**Point defects in crystals that contain hafnium: change in volume per atom and density of states near the Fermi level**

This entry gives change in volume per atom and density of states near the Fermi level for 7 point defects in crystals that contain hafnium. The values come from PBEsol calculations in Quantum ESPRESSO.

| crystal | crystal structure | defect | change in volume (%) | DOS within 0.4 eV of the Fermi level (states/eV per atom) |
|---|---|---|---|---|
| Zr3HfCN3 | P3m1 | 16.7% O | 0.16 | 0.26 |
| Hf3Ta2NbC6 | Pmm2 | 16.7% N | -0.85 | 0.29 |
| Hf2Nb2Mo2C5 | Cm | 25% W | -0.09 | 0.35 |
| HfTiN2 | P-3m1 | 12.5% C | 1.21 | 0.35 |
| HfTiSiGe | Pmmm | 12.5% Ga | -0.12 | 0.59 |
| Hf2Pd | I4/mmm | 10% Zr | 0.31 | 0.64 |
| HfNb2 | P-3m1 | 25% Mn | -5.12 | 1.30 |

The density of states near the Fermi level of HfNb2 with 25% Mn is 1.30 states/eV per atom, the highest here. The density of states near the Fermi level of Zr3HfCN3 with 16.7% O is 0.26 states/eV per atom, the lowest here. The density of states near the Fermi level does not follow the change in volume per atom in any clear way in these data. Mean density of states near the Fermi level: 0.30 states/eV per atom for the 3 crystals that contain carbon, 0.72 states/eV per atom for the rest.